### Tabulated degrees of spin polarisation near the Fermi level for crystals that contain platinum

Collected below are the degrees of spin polarisation near the Fermi level of 9 crystals that contain platinum, obtained from WC calculations carried out with FLEUR. Geometries were taken from an earlier relaxation with PBE. The column for mean atomic mass stands apart from the others, being derived from the formula rather than calculated.

\begin{tabular}{lrrr}
\hline
crystal & structure & degree of spin polarisation (\%) & mean atomic mass (u) \\
\hline
Fe5Pt2Ru & Cmmm & 1 & 96.31 \\
MnNi2Pt & Pmmm & 8 & 91.85 \\
Fe2Pd3Pt2 & I4/mmm & 19 & 117.30 \\
Ni2PdPt & Pmmm & 64 & 104.72 \\
Ni2CuPt & P-6m2 & 68 & 94.00 \\
Co2PdPt & Pmmm & 70 & 104.84 \\
Ni5Pt & P2/m & 74 & 81.42 \\
CoCuAgPt & Pmmm & 75 & 106.36 \\
Ni7Pt & Fm-3m & 76 & 75.74 \\
\hline
\end{tabular}

The degree of spin polarisation near the Fermi level gives little indication of the mean atomic mass here. Similar as they are in degree of spin polarisation near the Fermi level (75 % for CoCuAgPt, 76 % for Ni7Pt), these two crystals are far apart in mean atomic mass (106.36 u and 75.74 u).